The table lists shear modulus, bulk modulus and density for 15 crystals that contain titanium. We compute every value with PET-OMat-S, running UPET.

| crystal | structure | shear modulus (GPa) | bulk modulus (GPa) | density (g/cm³) |
|---|---|---|---|---|
| Li4ZrTi3 | I4mm | 17 | 29.8 | 2.81 |
| Zr2TiSnS8 | C2/m | 25 | 40.2 | 3.61 |
| TiNiGePb | Pmn2_1 | 29 | 65.0 | 8.59 |
| Ti3Cu2Mo | P4/mmm | 38 | 132.3 | 6.75 |
| SrTiNi2P2 | R3m | 43 | 94.4 | 5.02 |
| Ti3MoSi4 | Pmmm | 49 | 143.4 | 4.99 |
| Ti2RuMo | Heusler | 57 | 186.6 | 8.00 |
| Zr3TiRe8 | P3m1 | 62 | 248.6 | 14.48 |
| TiAgRu2 | I-4m2 | 62 | 196.4 | 9.92 |
| Ti2NiIrGe2 | Pmn2_1 | 71 | 167.9 | 9.19 |
| HfTiNb2O8 | Pmmm | 80 | 211.2 | 6.19 |
| TiW4 | R-3m | 88 | 251.8 | 16.18 |
| TiTaSi2Ge2 | C2 | 100 | 145.2 | 7.74 |
| TiNbSi3Ge | C222 | 109 | 150.4 | 5.51 |
| Zr3Hf2TiC2N4 | Amm2 | 154 | 237.9 | 8.80 |

Bulk modulus and shear modulus tend to move together here: a higher bulk modulus usually comes with a higher shear modulus. Zr3TiRe8 breaks this: its bulk modulus is 248.6 GPa against 150.4 GPa for TiNbSi3Ge, so it has the higher bulk modulus, yet its shear modulus of 62 GPa is lower than the 109 GPa of TiNbSi3Ge. Now look at TiAgRu2 and TiTaSi2Ge2, which give another exception. The bulk modulus of TiAgRu2 is higher (196.4 GPa versus 145.2 GPa), but its shear modulus comes out lower than that of TiTaSi2Ge2 (62 GPa versus 100 GPa). The shear modulus runs from 17 GPa for Li4ZrTi3 up to 154 GPa for Zr3Hf2TiC2N4.

These calculations do not tell us whether all of these crystals can be made, and some of them exist only on paper.